**Density, volume per atom and formation energy of crystals that contain germanium**

Listed below are 7 crystals that contain germanium together with their density, volume per atom and formation energy. These values were obtained from calculations with PET-MAD-S 1.6 performed in UPET 0.3.1. Values of the mean atomic mass were taken from the chemical formula and did not come from the calculations.

| crystal | structure | density (g/cm³) | volume per atom (Å³) | formation energy (eV/atom) | mean atomic mass (u) |
|---|---|---|---|---|---|
| Ge4SnPb3 | P3m1 | 6.81 | 31.412 | 0.191 | 129 |
| GePb2Se3 | P3m1 | 7.36 | 27.218 | −0.482 | 121 |
| Y2MgGeSb | Pmc2_1 | 5.38 | 24.459 | −0.878 | 79 |
| Hf2Si3GeN8 | Cm | 7.17 | 10.357 | −0.964 | 45 |
| MgGeP2 | P3m1 | 2.92 | 22.617 | −0.254 | 40 |
| Ge4C | Imma | 5.41 | 18.577 | 0.650 | 61 |
| Ge2SiN4 | I-42d | 5.12 | 10.624 | −0.494 | 33 |

The volume per atom was largest for Ge4SnPb3, at 31.412 Å³, and smallest for Hf2Si3GeN8, at 10.357 Å³. In most cases, a higher mean atomic mass was accompanied by a larger volume per atom. This did not hold for Hf2Si3GeN8 and MgGeP2. The mean atomic mass of Hf2Si3GeN8, 45 u, exceeded that of MgGeP2, 40 u, but the volume per atom of Hf2Si3GeN8 was smaller, at 10.357 Å³ against 22.617 Å³.